**Calculated substitution energy, change in volume per atom and distance to the site's neighbours for point defects in crystals that contain bismuth**

This table holds substitution energy, change in volume per atom and distance to the site's neighbours for 7 point defects in crystals that contain bismuth. The values come from PBEsol calculations run in VASP 6.6.1.

| crystal | crystal structure | defect | substitution energy (eV) | change in volume (%) | mean distance to neighbours (Å) |
|---|---|---|---|---|---|
| LaTi2BiO6 | R32 | N-doped, cell of 30 atoms | 2.223 | 0.099 | 1.946 |
| Na3BiO4 | P2/c | Zr-doped, cell of 32 atoms | -5.534 | -0.504 | 2.130 |
| LiBi | P4/mmm | Sb-doped, cell of 32 atoms | -0.004 | -0.535 | 3.151 |
| Bi2Se | I4_1/amd | P-doped, cell of 24 atoms | 1.049 | -0.860 | 2.732 |
| LuNiBi | I-4m2 | Si-doped, −1% biaxial strain in the (001) plane, cell of 24 atoms | 0.063 | -0.971 | 2.595 |
| Au2Bi | cubic Laves | Ge-doped, cell of 24 atoms | 0.766 | -1.096 | 3.279 |
| CaMg2Bi2 | P-3m1 | Ge-doped, cell of 30 atoms | 0.706 | -1.844 | 2.872 |

For the distance to the site's neighbours, the two ends of the table are N-doped LaTi2BiO6 at 1.946 Å and Ge-doped Au2Bi at 3.279 Å. There is a tendency for the change in volume per atom to be smaller in crystals whose distance to the site's neighbours is larger. Compare Sb-doped LiBi with Si-doped LuNiBi. With 3.151 Å, Sb-doped LiBi has a larger distance to the site's neighbours than Si-doped LuNiBi (2.595 Å), and still its change in volume per atom of -0.535 % is larger than that of Si-doped LuNiBi, which is -0.971 %. We treat the defects as neutral, with energies for atoms exchanged with the pure elements.